## Properties of crystals of space group Cmmm: minimum direct gap and volume per atom

Listed here are 7 crystals of space group Cmmm with their minimum direct gap and volume per atom. The values were calculated with PBEsol, using Quantum ESPRESSO. The mean atomic mass is not a calculated result but follows directly from the formula.

| crystal | minimum direct gap (eV) | volume per atom (Å³) | mean atomic mass (u) |
|---|---|---|---|
| Pb2OF2 | 1.516 | 17.496 | 93.7 |
| Y3InN4 | 0.782 | 13.920 | 54.7 |
| MgTa2O6 | 2.558 | 11.466 | 53.6 |
| Sr3Ti2SnO9 | 2.590 | 12.332 | 41.4 |
| Ti3SnO8 | 1.700 | 10.807 | 32.5 |
| Ca3Ti2SnO9 | 2.764 | 11.930 | 31.9 |
| MgZnH2F2 | 0.845 | 10.443 | 21.6 |

As a rule, though not without exceptions, the crystals whose mean atomic mass is higher also have the larger volume per atom. Compared with Sr3Ti2SnO9, MgTa2O6 has the higher mean atomic mass (53.6 u against 41.4 u) and yet the smaller volume per atom (11.466 Å³ against 12.332 Å³). Of the crystals listed, Pb2OF2 has the largest volume per atom, at 17.496 Å³, and MgZnH2F2 the smallest, at 10.443 Å³.